**Computed band gaps of crystals of space group Cm that contain lead**

The table below covers 6 crystals of space group Cm that contain lead. Its columns give the band gaps. None of these values was measured. They come from r2SCAN+rVV10 calculations in VASP 6.6.1. The crystal structures were relaxed beforehand with a different method, PBEsol. The column for mean atomic mass needs no calculation. The formula gives it directly.

```
crystal     band gap (eV)  mean atomic mass (u)
Si3Sn3Pb4            0.00                 126.9
Pb4TeSe2S            0.65                 143.3
Cd5PbSe4S2           1.08                  95.8
Zn5PbSe4S2           1.31                  76.2
Mg5PbSe4S2           1.76                  59.1
PbH2O2               2.69                  48.2
```

In most cases a higher mean atomic mass goes with a smaller band gap. Pb4TeSe2S and Si3Sn3Pb4 break the pattern. Pb4TeSe2S has the higher mean atomic mass, at 143.3 u against 126.9 u. Its band gap, 0.65 eV, is larger than the 0.00 eV of Si3Sn3Pb4. The band gap spans a range from 0.00 eV for Si3Sn3Pb4 to 2.69 eV for PbH2O2.